Films that contain zirconium, calculated work function and surface energy

Below are calculated values of the work function and surface energy for 8 films that contain zirconium. The method throughout was PBEsol, run in CP2K 2026.2.

| crystal | crystal structure | film | work function (eV) | surface energy (J/m²) |
|---|---|---|---|---|
| ZrHfCN(11-20) | R3m | 6.5 Å | 3.46 | 3.408 |
| ZrHfTi4N6(100) | C2/m | 9.2 Å | 3.45 | 3.031 |
| Zr4P4C(100) | I4/mmm | 9.2 Å | 4.62 | 0.838 |
| ZrSi2(001) | Cmcm | 9.1 Å | 4.53 | 1.766 |
| Zr4ZnPt(100) | C2/m | 21.7 Å | 4.22 | 2.215 |
| ZrWC2(11-20) | P-6m2 | 7.7 Å | 3.90 | 3.643 |
| ZrPtSi2(010) | Pmc2_1 | 13.9 Å | 3.05 | 2.541 |
| ZrTa(010) | Cmmm | 11.9 Å | 4.17 | 1.796 |

Where the surface energy is higher, the work function is mostly smaller, though not in every case. ZrWC2(11-20) goes against this: its surface energy is higher than that of ZrPtSi2(010) (3.643 J/m² against 2.541 J/m²), yet its work function is larger (3.90 eV against 3.05 eV). Of the crystals listed, ZrWC2(11-20) has the highest surface energy, at 3.643 J/m², whilst Zr4P4C(100) has the lowest, at 0.838 J/m².